## Maximum zone-centre phonon frequency without LO shift, transverse speed of sound and volume per atom of crystals that contain oxygen

So what's in the table: 13 crystals that contain oxygen, with maximum zone-centre phonon frequency without LO shift, transverse speed of sound and volume per atom for each, worked out using r2SCAN in the unnamed plane-wave code.

| crystal | structure | max. phonon at Γ, no LO shift (cm⁻¹) | transverse speed of sound (km/s) | volume per atom (Å³) |
|---|---|---|---|---|
| ZrHfCO | P4/mmm | 537.5 | 3.662 | 12.3 |
| ScAsO4 | I-4 | 973.7 | 1.640 | 22.5 |
| CuScO2 | P6_3/mmc | 745.6 | 3.275 | 12.7 |
| ZnO | P4_2/mnm | 590.3 | 2.505 | 12.3 |
| TaGaO4 | I4_1/amd | 947.5 | 3.286 | 11.0 |
| ZnCdPbO4 | Pmma | 606.1 | 2.367 | 13.5 |
| In2O3 | R-3c | 610.9 | 3.080 | 12.8 |
| GeO2 | rutile | 855.1 | 4.886 | 9.3 |
| SiO2 | rutile | 957.4 | 7.285 | 7.8 |
| Mg2CdHg3O6 | C2/m | 670.0 | 1.678 | 14.3 |
| SiO2 | P3_221 | 1163.6 | 4.077 | 12.6 |
| Nb2O5 | Pmmn | 977.0 | 3.525 | 14.0 |
| HfGeO4 | I4_1md | 846.4 | 3.690 | 11.0 |

SiO2 (rutile) has the highest transverse speed of sound here, 7.285 km/s. At the other end is ScAsO4, with 1.640 km/s. Crystals with a larger volume per atom mostly have a lower transverse speed of sound. One exception is Nb2O5 against ZnO: Nb2O5 has the larger volume per atom (14.0 Å³ versus 12.3 Å³), but its transverse speed of sound is higher, 3.525 km/s versus 2.505 km/s. Compare SiO2 (P3_221) with TaGaO4 as well: SiO2 (P3_221) has a larger volume per atom, 12.6 Å³ against 11.0 Å³, and still its transverse speed of sound of 4.077 km/s is higher than the 3.286 km/s we get for TaGaO4.